Distance to the site's neighbours and change in volume per atom in point defects in crystals that contain silicon

For 19 point defects in crystals that contain silicon, the distance to the site's neighbours and change in volume per atom given below were calculated with r2SCAN using VASP 6.6.1.

```
crystal      crystal structure                      defect  mean distance to neighbours (Å)  change in volume (%)
MoSiC2                     R3m  In-doped, cell of 28 atoms                            2.215                 3.094
HfTi2Si3C6                P31m                     5.56% B                            2.073                 0.845
Cu2HgSiTe4               I-42m   B-doped, cell of 32 atoms                            2.318                -2.522
Ti2NbVSi8                 Pmm2                    6.25% Ge                            2.613                 0.815
NbW2MoSi8                 Cmmm                    3.12% Ga                            2.663                 0.461
Si3Sn2                     R3m                     5.56% P                            2.522                -0.246
PtIrSi2                 Pmn2_1                    12.5% Ru                            2.643                -0.272
Si7C                     P-4m2  Mg-doped, cell of 32 atoms                            2.548                 1.212
CoNiPt2Si2                 R3m                      25% Zn                            2.405                 2.158
SiGe7                     Amm2  Ga-doped, cell of 32 atoms                            2.446                -0.060
HfSiO4                    Cmmm   Y-doped, cell of 24 atoms                            2.185                 3.071
FeCo2Si                Heusler  Pt-doped, cell of 32 atoms                            2.525                 2.317
Si4Ge3Sn2C3               P3m1  In-doped, cell of 36 atoms                            2.278                -0.435
Si2Sn                       Cm                     6.25% P                            2.456                -0.335
TiSi                      Cmmm                      25% Hf                            2.815                 6.228
Si3Sn                    P-4m2  Bi-doped, cell of 32 atoms                            2.674                 0.420
Ti7Nb3Si6                P-62m                    7.14% Ta                            2.633                 0.431
NaSi2N3                 Cmc2_1                      25% Cd                            2.612                 1.755
Si3Ge2C                   P3m1                    16.7% Sb                            2.352                 7.972
```

Across the table, distance to the site's neighbours does not follow change in volume per atom in any evident way. The mean distance to the site's neighbours is 2.293 Å for the 5 crystals that contain carbon and 2.536 Å for the remainder. Of the crystals listed, TiSi with 25% Hf has the largest distance to the site's neighbours (2.815 Å) and HfTi2Si3C6 with 5.56% B the smallest distance to the site's neighbours (2.073 Å).